# Table of volume per atom, density of states near the Fermi level, density and formation energy, crystals of space group I4/mmm

For 13 crystals of space group I4/mmm, volume per atom, density of states near the Fermi level, density and formation energy were computed. The method was PW91, and the program was VASP. The table shows the results.

| crystal | volume per atom (Å³) | DOS within 0.2 eV of the Fermi level (states/eV per atom) | density (g/cm³) | formation energy (eV/atom) |
|---|---|---|---|---|
| NbGa3 | 16.122 | 0.2 | 7.8 | -0.2895 |
| CoNi2Si6 | 13.193 | 0.2 | 4.8 | -0.3990 |
| NbSi2 | 14.992 | 0.3 | 5.5 | -0.4045 |
| CoNi2Ge6 | 15.729 | 0.4 | 7.2 | -0.1687 |
| Hf3Ti2N5 | 10.996 | 0.4 | 10.6 | -1.7735 |
| Zr3Ti2N5 | 11.281 | 0.4 | 6.5 | -1.7346 |
| CoNi2Sn6 | 20.568 | 0.4 | 8.0 | -0.1529 |
| SiGe2 | 18.998 | 0.4 | 5.1 | 0.4424 |
| Ti2Nb3N5 | 10.529 | 0.5 | 7.0 | -1.2565 |
| LaRu2P2 | 17.896 | 0.5 | 7.5 | -1.0436 |
| Al6CoNi2 | 15.231 | 0.5 | 4.1 | -0.4377 |
| WMo2 | 15.996 | 0.6 | 13.0 | -0.0063 |
| Ta2W | 17.538 | 1.0 | 17.2 | -0.0737 |

CoNi2Sn6 has the largest volume per atom in the table, 20.568 Å³. The smallest volume per atom belongs to Ti2Nb3N5, with 10.529 Å³. A higher formation energy mostly goes with a larger volume per atom.

Compare CoNi2Ge6 and LaRu2P2. For CoNi2Ge6, the formation energy is -0.1687 eV/atom, for LaRu2P2 it is -1.0436 eV/atom. So the formation energy of CoNi2Ge6 is higher. But the volume per atom of CoNi2Ge6, 15.729 Å³, is smaller than that of LaRu2P2, 17.896 Å³. The crystals that contain titanium number 3. Their volume per atom is 10.935 Å³ on average, against 16.626 Å³ for the others. In the series CoNi2Si6 13.193 Å³, CoNi2Ge6 15.729 Å³, CoNi2Sn6 20.568 Å³, one element changes down its group. The volume per atom rises at every step.

The volumes here come from PW91. They are usually slightly larger than measured, and the densities slightly lower.